# Computed maximum atomic spin moment and distance to the site's neighbours of point defects in crystals that contain oxygen

For 6 point defects in crystals that contain oxygen, the table gives the maximum atomic spin moment and distance to the site's neighbours. The values come from calculations with CAM-B3LYP, carried out in the unnamed code.

| crystal | crystal structure | defect | max. spin moment of an atom (μB) | mean distance to neighbours (Å) |
|---|---|---|---|---|
| GeO2 | P4_12_12 | Ni-doped, cell of 24 atoms | 2.2 | 1.76 |
| HfO2 | P4_2/nmc | 6.25% W | 1.2 | 2.03 |
| SrBi2O6 | P-31m | Ge-doped, cell of 27 atoms | 0.2 | 1.89 |
| WO3 | P4/ncc | Pt-doped, cell of 32 atoms | 1.0 | 1.89 |
| NiO | R-3m | S-doped, cell of 28 atoms | 1.7 | 2.24 |
| Ta2O5 | Cmmm | Pd-doped, cell of 28 atoms | 0.4 | 1.94 |

The distance to the site's neighbours is largest for S-doped NiO (2.24 Å). It is smallest for Ni-doped GeO2 (1.76 Å). Within this set, knowing the distance to the site's neighbours of a crystal says little about its maximum atomic spin moment.